What follows is a table of 9 crystals of space group P1 that contain nitrogen. The band gap and effective electron mass in it were calculated at the GLLB-SC level with GPAW 26.7.0. Before these calculations, the structures had been relaxed with a different method, PBE.

| crystal | band gap (eV) | electron mass (mₑ) |
|---|---|---|
| MgZnGeSnN4 | 2.4 | 0.19 |
| SiGe4SnN8 | 2.6 | 0.22 |
| HfZn4Si2GeN8 | 3.9 | 0.31 |
| MgZn3Si2Ge2N8 | 4.4 | 0.28 |
| MgZnSiGeN4 | 4.5 | 0.28 |
| Mg3ZnSi2Ge2N8 | 4.8 | 0.30 |
| HfSiGe2N4O2 | 4.9 | 0.44 |
| MgZn3Si4N8 | 5.1 | 0.34 |
| Mg3ZnSi4N8 | 5.7 | 0.37 |

On the whole, effective electron mass and band gap rise together here. Where the effective electron mass is larger, the band gap is usually larger as well. Compare HfZn4Si2GeN8 with MgZnSiGeN4. Although HfZn4Si2GeN8 has the larger effective electron mass, 0.31 mₑ against 0.28 mₑ, its band gap of 3.9 eV is smaller than that of MgZnSiGeN4, 4.5 eV. The band gap ranges from 2.4 eV for MgZnGeSnN4 up to 5.7 eV for Mg3ZnSi4N8.